The table below lists the minimum direct gaps of 7 crystals that contain indium, as calculated with mBJ in VASP. The crystal structures had been relaxed with PBE before these calculations were made. It should be kept in mind that the mean atomic mass depends only on the formula and is not a computed result. Calculations of this kind do not show whether all of these crystals can be made, and some of them exist only on paper.

\begin{tabular}{lrrr}
\hline
crystal & structure & minimum direct gap (eV) & mean atomic mass (u) \\
\hline
InBO3 & R-3c & 5.1 & 34.7 \\
ScAlGaInO6 & Cm & 4.8 & 35.2 \\
Sc2AlInN4 & P2/m & 2.4 & 36.0 \\
Ga2InN3 & P3m1 & 1.4 & 49.4 \\
GaIn3N4 & Pm & 1.0 & 58.8 \\
Ga3InAs4 & P-43m & 0.8 & 78.0 \\
ZnIn6SnN8 & P3m1 & 0.4 & 61.6 \\
\hline
\end{tabular}

- The minimum direct gap ranges from 0.4 eV for ZnIn6SnN8 to 5.1 eV for InBO3.
- Crystals with a higher mean atomic mass are generally found to have a smaller minimum direct gap, although the trend is not followed in every case.
- An exception to this is found in Ga3InAs4 and ZnIn6SnN8. The mean atomic mass of Ga3InAs4 is higher (78.0 u against 61.6 u), yet its minimum direct gap is larger, at 0.8 eV compared with 0.4 eV.
- If the crystals that contain nitrogen are taken separately, 4 in number, their mean minimum direct gap is found to be 1.3 eV, compared with 3.6 eV for the remainder.